### Density, lattice parameter a and lattice parameter b of crystals of space group P2/m that contain tellurium

This table contains 16 crystals of space group P2/m that contain tellurium. Their density, lattice parameter a and lattice parameter b were not taken from experiment but calculated with rVV10 in the unnamed plane-wave code. The column for the mean atomic mass is derived from the chemical formula of each crystal.

| crystal | mean atomic mass (u) | density (g/cm³) | a (Å) | b (Å) |
|---|---|---|---|---|
| Bi4Te4SeS | 145.7 | 7.238 | 7.561 | 4.36 |
| Sb4Te4SeS | 110.8 | 5.829 | 7.399 | 4.27 |
| HfSnTe2Se2 | 118.4 | 6.420 | 6.977 | 3.88 |
| As4Te4SeS | 92.1 | 5.586 | 6.965 | 4.02 |
| ZrTaTe4 | 130.4 | 7.329 | 6.709 | 3.87 |
| ZrHfTe2Se2 | 113.8 | 6.541 | 6.583 | 3.90 |
| HfPtTe2Se2 | 131.1 | 7.952 | 6.506 | 3.90 |
| TaSnTe4 | 135.0 | 7.025 | 6.474 | 3.89 |
| HfMoTe2Se2 | 114.6 | 7.360 | 6.381 | 3.68 |
| VSnTe4 | 113.3 | 6.242 | 6.233 | 3.87 |
| HfPdTe4 | 132.6 | 7.523 | 6.194 | 4.09 |
| TaPtTe4 | 147.7 | 8.569 | 6.158 | 3.95 |
| TiPdTe4 | 110.8 | 6.628 | 6.089 | 4.00 |
| PtWTe4 | 148.2 | 8.921 | 5.979 | 3.85 |
| VPtTe4 | 126.1 | 7.693 | 5.946 | 3.94 |
| IrOsTe4 | 148.8 | 9.482 | 5.709 | 3.97 |

The lattice parameter a ranges from 5.709 Å for IrOsTe4 to 7.561 Å for Bi4Te4SeS. The density and the lattice parameter a largely run in opposite directions: the larger the lattice parameter a, the lower the density in most cases. Against this tendency, the density of HfPtTe2Se2 (7.952 g/cm³) is higher than that of TiPdTe4 (6.628 g/cm³), even though the lattice parameter a of HfPtTe2Se2 (6.506 Å) is larger than that of TiPdTe4 (6.089 Å). The series As4Te4SeS 6.965 Å, Sb4Te4SeS 7.399 Å, Bi4Te4SeS 7.561 Å differs only in one element, taken from successive periods of the same group. The lattice parameter a becomes larger at every step. TaPtTe4 and TiPdTe4 have nearly the same lattice parameter a (6.158 Å and 6.089 Å), but clearly different values of the density (8.569 g/cm³ and 6.628 g/cm³).